Each row of the table is one of 6 crystals of space group I4_1/amd, with its density, mean nearest-neighbour distance and minimum direct gap as obtained from r2SCAN+D3(BJ) calculations in VASP 6.6.1.

| crystal | density (g/cm³) | mean nearest-neighbour distance (Å) | minimum direct gap (eV) |
|---|---|---|---|
| ZrSe2 | 5.26 | 2.660 | 0.4 |
| TeI4 | 4.94 | 2.870 | 1.8 |
| AuBr | 8.23 | 2.422 | 2.1 |
| TeBr4 | 4.33 | 2.627 | 2.6 |
| TeCl4 | 3.05 | 2.453 | 3.3 |
| H2O | 1.69 | 0.983 | 6.6 |

The two ends of the mean nearest-neighbour distance column are TeI4, whose value of 2.870 Å is the largest, and H2O, whose value of 0.983 Å is the smallest. As a general tendency, the mean nearest-neighbour distance and the minimum direct gap move in opposite directions: crystals whose mean nearest-neighbour distance is larger usually have a smaller minimum direct gap. This does not hold for TeI4 and ZrSe2. Although TeI4 has the larger mean nearest-neighbour distance of the two (2.870 Å against 2.660 Å), its minimum direct gap is larger, at 1.8 eV against 0.4 eV. The series TeCl4 2.453 Å, TeBr4 2.627 Å, TeI4 2.870 Å differs only in one element, taken further down the same group each time. Along it, the mean nearest-neighbour distance increases at every step.